## Exercise: minimum direct gap, surface energy and mean nearest-neighbour distance for a set of films that contain zirconium

The minimum direct gap, surface energy and mean nearest-neighbour distance of 13 films that contain zirconium appear in the table that follows. They come from calculations with PBE, carried out in VASP 6.6.1.

```
crystal	crystal structure	film	minimum direct gap (eV)	surface energy (J/m²)	mean nearest-neighbour distance (Å)
ZrSiO4(110)	I4_1/amd	4.7 Å	3.963	1.106	1.74
ZrO2(100)	P4_2/mnm	12.3 Å	3.672	1.040	2.04
SrZrO3(001)	Pnma	8.7 Å	3.531	1.086	2.13
ZrHfTi2O8(100)	I-4m2	3.4 Å	3.290	0.755	1.87
Li2ZrO3(010)	C2/c	9.1 Å	3.149	2.182	1.94
Sr2ZrTiO6(100)	I4/m	11.4 Å	2.970	0.931	2.06
ZrTiO4(100)	C2/m	15.6 Å	2.612	0.780	1.95
Sr2ZrSnO6(100)	I4/m	8.7 Å	2.527	1.066	2.13
ZrSO(100)	P4/nmm	7.2 Å	1.868	0.756	2.29
ZrTiS4(010)	P2_1/m	7.5 Å	1.129	0.443	2.34
CaZrPN(11-20)	R3m	7.1 Å	1.038	0.888	2.25
ZrGeTe4(110)	Cmc2_1	11.5 Å	0.523	0.505	2.75
Zr2Rh2BiSb(11-20)	R3m	9.0 Å	0.224	1.422	2.66
```

As a general tendency, where the mean nearest-neighbour distance is larger, the minimum direct gap is smaller. Compare SrZrO3(001) with ZrTiO4(100): SrZrO3(001) has the larger mean nearest-neighbour distance, 2.13 Å as against 1.95 Å, and yet its minimum direct gap (3.531 eV) is larger than that of ZrTiO4(100) (2.612 eV). Splitting the table, the mean minimum direct gap is 3.065 eV for the 9 crystals that contain oxygen and 0.729 eV for the remaining ones. The minimum direct gap is largest for ZrSiO4(110) (3.963 eV) and smallest for Zr2Rh2BiSb(11-20) (0.224 eV).